## Densities of states near the Fermi level computed for crystals that contain lanthanum

I calculated the densities of states near the Fermi level of 6 crystals that contain lanthanum with PBE, using FLEUR MaX-R8.1, and the values are collected in the table below. The atomic positions and cells were taken from a prior PBEsol relaxation. The column with the mean atomic mass is taken from the formula, not from the calculations.

```
crystal,structure,DOS within 0.2 eV of the Fermi level (states/eV per atom),mean atomic mass (u)
LaSb,rock salt,0.145,130.34
La2TiCuS6,Fm-3m,0.291,58.16
LaNi2P2,I4/mmm,0.367,63.65
LaScIr4,F-43m,0.611,158.79
La3Mg,Cu3Au type,1.288,110.26
La3YC,Pm-3m,1.599,103.53
```

The spread in density of states near the Fermi level is set by La3YC, at 1.599 states/eV per atom, and LaSb, at 0.145 states/eV per atom. In this table, density of states near the Fermi level does not follow mean atomic mass in any consistent direction.